Calculations with LDA (VWN) in FLEUR MaX-R8.1 provide the density of states near the Fermi level, maximum atomic spin moment and degree of spin polarisation near the Fermi level of 9 crystals that contain palladium, which are set out in the table below. The geometries were not relaxed anew here, but taken from an earlier relaxation with PBE. The mean atomic mass requires no calculation, since it is fixed by the chemical formula alone.

```
crystal,DOS within 0.2 eV of the Fermi level (states/eV per atom),mean atomic mass (u),max. spin moment of an atom (μB),degree of spin polarisation (%)
Fe3Pd (Cu3Au type),1.2,68.5,2.7,72.9
Fe5Pd (P-6m2),1.5,64.3,1.9,19.1
Co2Pd (CdI2 type),0.9,74.8,1.8,61.1
MnCo2Pd (P4mm),0.8,69.8,3.4,41.5
CoPd3 (Cu3Au type),1.7,94.5,2.1,64.1
CoNiPd (P-6m2),1.4,74.7,1.9,79.1
CoPdPtRu (Pmmm),1.6,115.4,1.7,12.4
Co6Pd (C2/m),1.2,65.7,1.7,73.0
Fe2CoNi4Pd (C2/m),0.8,64.0,2.9,59.8
```

For the crystals considered here, knowing the degree of spin polarisation near the Fermi level says little about the mean atomic mass, as no consistent relation between them can be seen. Of all the crystals listed, CoNiPd shows the highest degree of spin polarisation near the Fermi level (79.1 %), while the lowest degree of spin polarisation near the Fermi level belongs to CoPdPtRu (12.4 %).